For this exercise I calculated the densities of states near the Fermi level of 11 crystals that contain niobium with LDA, running GPAW, and collected the results in the table below. Before these calculations, I relaxed the crystal structures with a different method, PBEsol. The mean atomic mass column is taken from the formula, not from the calculations.

| crystal | mean atomic mass (u) | DOS within 0.2 eV of the Fermi level (states/eV per atom) |
|---|---|---|
| TiNbSn2O6 (I4mm) | 47.42 | 0.25 |
| Nb3VN4 (P-6m2) | 48.21 | 0.15 |
| Ba2TiNbO6 (Fm-3m) | 51.14 | 0.21 |
| Nb2CO (R-3m) | 53.46 | 0.30 |
| NbWCN (Pmm2) | 75.69 | 0.12 |
| Li2TaNbSe6 (P4/m) | 76.16 | 0.27 |
| ZrTa2NbSi4 (Pmmm) | 82.30 | 0.44 |
| NbPtSi2 (Pmmm) | 86.04 | 0.57 |
| Nb3Mo5 (C2/m) | 94.81 | 0.53 |
| Nb3Au2 (I4/mmm) | 134.53 | 0.69 |
| TaNbW2Mo2 (Amm2) | 138.91 | 0.49 |

Crystals with a higher density of states near the Fermi level mostly have a higher mean atomic mass as well. There are exceptions, such as TiNbSn2O6 and NbWCN: TiNbSn2O6 has the higher density of states near the Fermi level (0.25 states/eV per atom against 0.12 states/eV per atom), yet its mean atomic mass is lower (47.42 u against 75.69 u).